Below you will find 7 point defects in crystals that contain silicon with their defect formation energy and outward shift of the neighbours, all of them computed with PBEsol in VASP.

| crystal | crystal structure | defect | defect formation energy (eV) | mean outward shift of neighbours (Å) |
|---|---|---|---|---|
| SiGeO4 | Cmmm | Ge-on-Si antisite, cell of 48 atoms | 3.1 | 0.07 |
| CoNiPtSi6 | P3m1 | Ni vacancy, cell of 35 atoms | 2.8 | −0.10 |
| Si2Ge3C | Cm | Si vacancy (next to 1 C), cell of 35 atoms | 2.2 | 0.30 |
| Si3C | P-4m2 | C vacancy, +1.2% biaxial strain in the (001) plane, cell of 31 atoms | 0.9 | −0.04 |
| SrSi2 | P4_132 | Si vacancy, cell of 23 atoms | 0.5 | −0.09 |
| Si3Ge | C2 | Si-on-Ge antisite, cell of 24 atoms | 0.5 | −0.03 |
| ZrSiS | P4/nmm | S-on-Si antisite, cell of 24 atoms | 0.4 | 0.02 |

The smallest outward shift of the neighbours belongs to the Ni vacancy in CoNiPtSi6, at −0.10 Å. The largest belongs to the Si vacancy in Si2Ge3C, at 0.30 Å. In this table, the defect formation energy and the outward shift of the neighbours are not related in any clear way.